Outward shift of the neighbours and maximum shift of a host atom of copper vacancies in crystals that contain oxygen

For 6 copper vacancies in crystals that contain oxygen we calculated outward shift of the neighbours and maximum shift of a host atom with PET-OMAD-S, using UPET, and collected the results in the table.

```
crystal,crystal structure,defect,mean outward shift of neighbours (Å),max. shift of a host atom (Å)
Ga4InCu3O8,Pmm2,"Cu vacancy (site 1 of 3), cell of 31 atoms",0.070,0.1
AlInCu2O4,P2/m,"Cu vacancy (site 2 of 2), cell of 31 atoms",0.086,0.1
CuScO2,R-3m,"Cu vacancy, cell of 27 atoms",0.032,0.1
BaCu3O4,Cmmm,"Cu vacancy (site 1 of 2), cell of 31 atoms",0.127,0.1
CaCuO2,P4/mmm,"Cu vacancy, cell of 31 atoms",0.101,0.1
CuO,P4_2/mmc,"Cu vacancy, cell of 31 atoms",0.190,0.2
```

Of all entries, the Cu vacancy in CuO has the largest outward shift of the neighbours (0.190 Å) and the Cu vacancy in CuScO2 the smallest outward shift of the neighbours (0.032 Å). The maximum shift of a host atom and the outward shift of the neighbours tend to rise together: a larger maximum shift of a host atom usually comes with a larger outward shift of the neighbours.